# Crystals with the hcp structure: bulk modulus and lattice parameter a

Calculations with r2SCAN in VASP gave the bulk modulus and lattice parameter a of the 9 crystals with the hcp structure listed here.

| crystal | bulk modulus (GPa) | a (Å) |
|---|---|---|
| Co | 219 | 2.4663 |
| Pd | 184 | 2.7412 |
| Cu | 161 | 2.5346 |
| Hf | 114 | 3.1950 |
| Ir | 377 | 2.7337 |
| Zr | 95 | 3.2427 |
| Pb | 45 | 3.5087 |
| Sn | 51 | 3.4025 |
| La | 25 | 3.8232 |

Of all entries, the lattice parameter a of La was largest (3.8232 Å), and that of Co was smallest (2.4663 Å). As a tendency, the bulk modulus was lower for crystals with a larger lattice parameter a. Pd and Cu did not follow this tendency. Pd had the larger lattice parameter a of the two (2.7412 Å against 2.5346 Å), but its bulk modulus of 184 GPa was higher than the 161 GPa of Cu. Pd and Ir had nearly the same lattice parameter a (2.7412 Å and 2.7337 Å), but their bulk modulus differed clearly (184 GPa against 377 GPa).